For 16 crystals that contain niobium we have calculated the minimum optical phonon frequency and mean nearest-neighbour distance with MACE-MPA-0, using MACE 0.3.16, and the results are collected in the following table. One column stands apart: the mean atomic mass is fixed by the formula and is not a result of the calculations.

\begin{tabular}{lrrr}
\hline
crystal & mean atomic mass (u) & min. optical phonon at Γ (cm⁻¹) & mean nearest-neighbour distance (Å) \\
\hline
KLaNbRuO6 (F-43m) & 46.8 & -165 & 2.17 \\
Ba3Ti2NbO9 (Cmmm) & 49.6 & -192 & 2.20 \\
Nb3PtSi4 (Pm) & 73.3 & 67 & 2.48 \\
HfNb3WC5 (R3m) & 70.1 & -37 & 2.24 \\
Lu3NbO7 (Cmcm) & 66.3 & -102 & 2.08 \\
Sr2NbPbO6 (Fm-3m) & 57.1 & -208 & 2.24 \\
LaNbSn2O6 (P4/mmm) & 56.5 & -368 & 2.25 \\
NbAl10W (P312) & 45.5 & 113 & 2.74 \\
NbAl6W2 (C222) & 69.2 & -67 & 2.67 \\
Ti5NbN6 (C2/m) & 34.7 & 126 & 2.10 \\
Nb3W (P4/mmm) & 115.6 & 107 & 2.83 \\
TiNbN2 (R-3m) & 42.2 & 106 & 2.14 \\
TaNbWC3 (Imm2) & 82.3 & -43 & 2.20 \\
TiNbSe4 (Cmmm) & 76.1 & 24 & 2.53 \\
Nb2AlC (P6\_3/mmc) & 56.2 & 72 & 2.36 \\
Nb2CO (R-3m) & 53.5 & 85 & 2.21 \\
\hline
\end{tabular}

In this set of crystals, knowing the minimum optical phonon frequency tells us little about the mean atomic mass. The two show no clear connection. Where a frequency in the table carries a minus sign, the frequency is in fact imaginary. This indicates that the crystal is not stable in the structure used for the calculation.